This entry gives band gaps for 13 crystals that contain sulfur. The values come from GLLB-SC calculations in GPAW. Geometries were not relaxed here. They were taken from a relaxation with r2SCAN+D3(BJ). Mean atomic mass comes from the formula alone, not from the calculations.

```
crystal     structure  band gap (eV)  mean atomic mass (u)
TiS3           P2_1/m           0.76                    36
Sb4Te2Se3S         Cm           0.83                   101
Hf2TiS6          C2/m           1.21                    66
Mo2Se3S          P2/m           1.26                    77
MoSeS          P6_3mc           1.28                    69
Sn2Se3S          P2/m           1.50                    84
Zr3Se2S4          P-1           1.58                    62
Sb4Se3S3       Pmn2_1           1.82                    82
BiSbS3           C2/m           1.96                    85
Zr2HfS6         P-31m           1.98                    61
SI               Aea2           2.16                    79
ZrS3           P2_1/m           2.17                    47
GeS2         P4_2/nmc           2.33                    46
```

Sorting by mean atomic mass does not put the band gap in any clear order. GeS2 has the largest band gap in the table, 2.33 eV. TiS3 has the smallest band gap, 0.76 eV.